# Isotopically pure lattice thermal conductivity at 300 K and mean nearest-neighbour distance of crystals that contain magnesium

For 8 crystals that contain magnesium, this entry gives isotopically pure lattice thermal conductivity at 300 K and mean nearest-neighbour distance as obtained from r2SCAN calculations in the unnamed code. The column of mean atomic masses is taken from the formulas and not from the calculations.

```
crystal     structure  lattice thermal conductivity at 300 K, single isotopes (W/(m K))  mean nearest-neighbour distance (Å)  mean atomic mass (u)
MgO              R-3m                                                                22                               2.1024                  20.2
Mg3ZnSi2O8       R-3m                                                                15                               1.7782                  23.0
Mg3ZnGe2O8       R-3m                                                                20                               1.8639                  29.4
Mg3ZnSn2O8       R-3m                                                                20                               2.0020                  36.0
MgGaInO4         Imma                                                                16                               2.0212                  39.0
Mg2GaIn3O8       R-3m                                                                17                               2.0428                  42.2
MgHfO3            R3c                                                                12                               2.0335                  50.2
MgAg2SnSe4      I-42m                                                                 1                               2.5869                  84.3
```

A higher isotopically pure lattice thermal conductivity at 300 K goes, on the whole, with a lower mean atomic mass. Compared with Mg3ZnSi2O8, Mg3ZnSn2O8 has a higher isotopically pure lattice thermal conductivity at 300 K, 20 W/(m K) against 15 W/(m K). Even so, its mean atomic mass of 36.0 u is higher than that of Mg3ZnSi2O8, 23.0 u.